## Calculated shear modulus, density and elastic constant C12 of crystals of space group P4/mmm that contain cobalt

Shear modulus, density and elastic constant C12, calculated with PET-OMat-S in UPET, for 10 crystals of space group P4/mmm that contain cobalt. Values are below.

```json
[
  {"crystal": "MnFe5CoNi", "shear modulus (GPa)": 73.3, "density (g/cm³)": 8.27, "C12 (GPa)": 59},
  {"crystal": "Co2Cu2N", "shear modulus (GPa)": 64.1, "density (g/cm³)": 7.90, "C12 (GPa)": 88},
  {"crystal": "CoNi", "shear modulus (GPa)": 94.3, "density (g/cm³)": 9.02, "C12 (GPa)": 76},
  {"crystal": "TaNbCo6", "shear modulus (GPa)": 114.1, "density (g/cm³)": 10.81, "C12 (GPa)": 165},
  {"crystal": "Y2CoAg", "shear modulus (GPa)": 31.7, "density (g/cm³)": 6.67, "C12 (GPa)": 44},
  {"crystal": "Al3CoCu2", "shear modulus (GPa)": 50.9, "density (g/cm³)": 5.84, "C12 (GPa)": 130},
  {"crystal": "CoPdSi2", "shear modulus (GPa)": 23.9, "density (g/cm³)": 7.38, "C12 (GPa)": 151},
  {"crystal": "SrCaCo2O4", "shear modulus (GPa)": 53.9, "density (g/cm³)": 4.90, "C12 (GPa)": 133},
  {"crystal": "Fe4Co5Ni", "shear modulus (GPa)": 67.9, "density (g/cm³)": 8.44, "C12 (GPa)": 171},
  {"crystal": "Lu2Al8Co", "shear modulus (GPa)": 66.5, "density (g/cm³)": 5.40, "C12 (GPa)": 41}
]
```

Density runs from 4.90 g/cm³ for SrCaCo2O4 up to 10.81 g/cm³ for TaNbCo6. Where the shear modulus is higher, the density is mostly higher as well. SrCaCo2O4 and CoPdSi2 go against this. Shear modulus: 53.9 GPa for SrCaCo2O4, 23.9 GPa for CoPdSi2. Density: 4.90 g/cm³ for SrCaCo2O4, 7.38 g/cm³ for CoPdSi2. So SrCaCo2O4 has the higher shear modulus but the lower density. Mean density for the 3 crystals that contain nickel: 8.58 g/cm³. For the rest: 6.99 g/cm³.